### Maximum zone-centre phonon frequency without LO shift, elastic constant C11 and elastic constant C13 of crystals of space group R3m that contain tellurium

Using CP2K 2026.2 with LDA, we computed the maximum zone-centre phonon frequency without LO shift, elastic constant C11 and elastic constant C13 of 11 crystals of space group R3m that contain tellurium. The table gives the values.

```
crystal      max. phonon at Γ, no LO shift (cm⁻¹)  C11 (GPa)  C13 (GPa)
InTlTe3                                       126         74      39.54
Hg2TeSe                                       169         74      36.22
Cd2TeSe                                       184         74      35.09
In2GeTe3S                                     209         94      27.97
Zn2TeSe                                       223        105      36.74
ScSb3Te2Se4                                   250         92      24.58
Sc2TeSe2                                      279         96      13.88
AlSbTe2Se                                     294         81      21.65
Ga2TeSe                                       295         89      13.30
ZrTiPTe2                                      376        148      25.77
Al4TeSe2S                                     462         98      10.79
```

At the top of the range for maximum zone-centre phonon frequency without LO shift was Al4TeSe2S with 462 cm⁻¹. At the bottom was InTlTe3 with 126 cm⁻¹. Crystals with a higher maximum zone-centre phonon frequency without LO shift mostly had a lower elastic constant C13, though not in every case. The trend did not hold for ZrTiPTe2 and Sc2TeSe2: ZrTiPTe2 had the higher maximum zone-centre phonon frequency without LO shift (376 cm⁻¹, against 279 cm⁻¹ for Sc2TeSe2), but its elastic constant C13, 25.77 GPa, was higher than that of Sc2TeSe2, 13.88 GPa. The maximum zone-centre phonon frequency without LO shift fell steadily along Zn2TeSe 223 cm⁻¹, Cd2TeSe 184 cm⁻¹, Hg2TeSe 169 cm⁻¹, a series in which one element was replaced by the next one down its group.